**Calculated maximum atomic spin moments of crystals of three elements**

In the table, 9 crystals of three elements are given with their maximum atomic spin moments, which were obtained from LDA calculations in SIESTA. The calculations were done on structures that had previously been relaxed with PBE. Unlike the other columns, the mean atomic mass follows directly from the formula.

| crystal | structure | max. spin moment of an atom (μB) | mean atomic mass (u) |
|---|---|---|---|
| FeNi8Pt7 | Fmmm | 2.97 | 118.18 |
| Al6CoIr5 | Cmmm | 0.13 | 98.49 |
| MnZnPd4 | P2_1/m | 3.99 | 91.00 |
| CoNiRu | P3m1 | 1.36 | 72.90 |
| Fe2Ni2Mo | C2/m | 2.27 | 65.01 |
| CrWO4 | Immm | 2.51 | 49.97 |
| FeNiO2 | R-3m | 3.60 | 36.63 |
| TiRuO4 | P2_1/c | 0.01 | 35.49 |
| Cr3NiO6 | R3 | 2.62 | 31.07 |

No clear relation between maximum atomic spin moment and mean atomic mass is seen in this table. Among the listed crystals, the maximum atomic spin moment is largest for MnZnPd4, at 3.99 μB, and smallest for TiRuO4, at 0.01 μB.